This table holds 6 crystals of space group Fmmm that contain boron. For each one it gives the maximum zone-centre phonon frequency without LO shift, lattice parameter b and volume per atom, as calculated with PET-OMat-S in UPET 0.3.1.

```
crystal,"max. phonon at Γ, no LO shift (cm⁻¹)",b (Å),volume per atom (Å³)
VMnB,669.34,7.18,9.6
TiMnB,660.64,7.26,10.3
NbMnB,651.32,7.47,11.6
CoRuB,518.63,7.32,10.1
CoNiB,504.64,7.01,8.6
CoPdB,447.13,7.25,10.5
```

The volume per atom is largest for NbMnB (11.6 Å³) and smallest for CoNiB (8.6 Å³). The lattice parameter b and the volume per atom tend to rise together. A larger lattice parameter b usually comes with a larger volume per atom. CoPdB and CoRuB are a counterexample. With 7.32 Å against 7.25 Å, CoRuB has the larger lattice parameter b. But its volume per atom is smaller: 10.1 Å³, against 10.5 Å³ for CoPdB.